# Computed surface energy and mean nearest-neighbour distance for films that contain tungsten

This entry collects 11 films that contain tungsten. For each one I list the surface energy and mean nearest-neighbour distance, calculated in LAMMPS 22 Jul 2025 at the EAM level.

```
crystal       crystal structure    film  surface energy (J/m²)  mean nearest-neighbour distance (Å)
WMo3(010)                  Cmmm   6.7 Å                   2.27                                2.710
AgW4(010)                  Fmmm   8.9 Å                   2.13                                2.730
WMo5(100)                  P2/m   8.1 Å                   2.83                                2.664
WMo4(100)                  C2/m  12.9 Å                   2.45                                2.694
TiTaW2(010)                Cmm2   4.6 Å                   2.07                                2.739
TiTa2W3(100)               P2/m   5.6 Å                   2.79                                2.676
TaW(010)                   Cmmm  13.8 Å                   2.26                                2.767
WMo(010)                   Pmm2  15.6 Å                   2.39                                2.721
W3Mo4(001)                 C2/m  10.5 Å                   2.55                                2.687
TaW2(001)                  Fmmm  13.5 Å                   2.52                                2.759
W2Mo(010)                  Fmmm   6.7 Å                   2.43                                2.715
```

Of all rows, WMo5(100) shows the highest surface energy, at 2.83 J/m². The lowest surface energy belongs to TiTaW2(010), at 2.07 J/m². On the whole the mean nearest-neighbour distance falls as the surface energy rises, with some exceptions. TaW2(001) and WMo3(010) do not fit the trend: surface energy 2.52 J/m² against 2.27 J/m², yet mean nearest-neighbour distance 2.759 Å against 2.710 Å, so the mean nearest-neighbour distance of TaW2(001) is larger. There is one more case of this kind. Although the surface energy of TaW(010) (2.26 J/m²) is higher than that of TiTaW2(010) (2.07 J/m²), the mean nearest-neighbour distance of TaW(010) is larger, 2.767 Å compared with 2.739 Å for TiTaW2(010).